## Poisson's ratio and mean nearest-neighbour distance of crystals that contain hafnium

Here we look at 14 crystals that contain hafnium. For each one, PET-OMat-S+D3(BJ) calculations in UPET 0.3.1 gave the Poisson's ratio and mean nearest-neighbour distance shown in the table.

```
crystal           Poisson's ratio  mean nearest-neighbour distance (Å)
ZrHfSi2S2 (Imma)           0.1957                               2.5772
Hf2TeSeS2 (Pm)             0.2025                               2.6107
ZrHfSe3S (Cm)              0.2114                               2.6100
ZrHf2Se6 (P-31m)           0.2139                               2.6703
ZrHfSe4 (P2/m)             0.2143                               2.6716
HfSeS (P3m1)               0.2151                               2.5822
ZrHfS4 (C2/m)              0.2249                               2.5404
ZrHf2PtS8 (P-1)            0.2382                               2.4736
HfSn2S6 (C2/m)             0.2525                               2.5610
HfTiS4 (P3m1)              0.2574                               2.4783
HfVO4 (P2_1)               0.2597                               2.0108
HfSn2S6 (R-3)              0.2600                               2.5666
Hf3Si3As8 (C2)             0.3080                               2.4663
HfSiC2 (P6_3mc)            0.3724                               1.9485
```

There is a clear tendency in the table. Crystals whose Poisson's ratio is higher usually have a mean nearest-neighbour distance that is smaller. Not every pair follows this. For ZrHfSe4 and ZrHfSi2S2 the Poisson's ratio is 0.2143 and 0.1957, and the mean nearest-neighbour distance is 2.6716 Å and 2.5772 Å, so ZrHfSe4 has the higher Poisson's ratio but the larger mean nearest-neighbour distance. Take one more pair, HfSn2S6 (R-3) and ZrHf2PtS8. The Poisson's ratio is 0.2600 for HfSn2S6 (R-3) and 0.2382 for ZrHf2PtS8, so HfSn2S6 (R-3) has the higher Poisson's ratio. Still, the mean nearest-neighbour distance of HfSn2S6 (R-3) (2.5666 Å) is larger than that of ZrHf2PtS8 (2.4736 Å). Take the 3 crystals that contain silicon. Their mean Poisson's ratio is 0.2920, against 0.2318 for the others.